In the table that follows, 8 films with (100) faces are listed together with their work function, density of states near the Fermi level and surface energy, as calculated with PBEsol in the unnamed code.

```
crystal       crystal structure    film  work function (eV)  DOS within 0.2 eV of the Fermi level (states/eV per atom)  surface energy (J/m²)
HfNiSi2(100)             Pmn2_1   3.8 Å                4.47                                                        0.4                   1.71
FeCoB2(100)              Pmn2_1   4.5 Å                5.21                                                        0.6                   3.45
CoAgSn2(100)             Pmn2_1   3.9 Å                4.04                                                        0.8                   0.85
V2In(100)                I4/mmm   4.7 Å                3.74                                                        0.9                   2.10
ThNi(100)                  Pnma  20.8 Å                2.80                                                        1.0                   1.66
PaSb2(100)               P4/nmm  10.7 Å                4.09                                                        1.0                   1.20
V8Au(100)                I4/mmm   8.9 Å                3.83                                                        1.1                   3.05
La3Sc(100)                 Imm2   3.6 Å                2.74                                                        2.8                   1.04
```

A tendency is seen for the density of states near the Fermi level to decrease as the work function increases: crystals with a larger work function mostly show a lower density of states near the Fermi level. Comparison of PaSb2(100) with V2In(100) shows a departure from this pattern. The work function of PaSb2(100) is larger (4.09 eV compared with 3.74 eV), whereas its density of states near the Fermi level is higher (1.0 states/eV per atom compared with 0.9 states/eV per atom). The density of states near the Fermi level ranges from 0.4 states/eV per atom for HfNiSi2(100) to 2.8 states/eV per atom for La3Sc(100).